Using SIESTA, PBE calculations were carried out for 10 crystals of three elements. The table holds their calculated net spin moment per atom, degree of spin polarisation near the Fermi level and density of states near the Fermi level. The mean atomic mass column followed directly from each formula and was not calculated.

```
crystal                    net moment per atom (μB)  degree of spin polarisation (%)  DOS within 0.2 eV of the Fermi level (states/eV per atom)  mean atomic mass (u)
Co3Ni3Ru2 (P-4m2)                               1.1                               18                                                      1.299                    69
NiAg2Ru (P4/mmm)                                0.4                               31                                                      1.279                    94
Co2NiIr (Pmmm)                                  1.1                               32                                                      1.514                    92
Co2NiRu (Cmmm)                                  1.0                               34                                                      1.448                    69
Zn2Fe3Ni5 (P4/mmm)                              1.0                               39                                                      0.585                    59
Fe2Co3Pt (Cmmm)                                 1.9                               66                                                      0.865                    81
Co2Ni3Cu2 (R3m)                                 0.7                               67                                                      1.033                    60
SrCoO3 (cubic perovskite)                       0.5                               74                                                      0.680                    39
VOs2Si (Heusler)                                0.2                               87                                                      0.520                   115
V3AlO6 (R3)                                     0.6                              100                                                      0.698                    28
```

Across the table, the density of states near the Fermi level ranged from 0.520 states/eV per atom for VOs2Si to 1.514 states/eV per atom for Co2NiIr. Where the density of states near the Fermi level was higher, the degree of spin polarisation near the Fermi level was usually lower. Against this, Co2NiIr had a higher density of states near the Fermi level than Co3Ni3Ru2 (1.514 states/eV per atom and 1.299 states/eV per atom), while its degree of spin polarisation near the Fermi level was higher (32 % and 18 %). For the 6 entries that contain nickel, the mean density of states near the Fermi level came to 1.193 states/eV per atom. For the others it came to 0.691 states/eV per atom.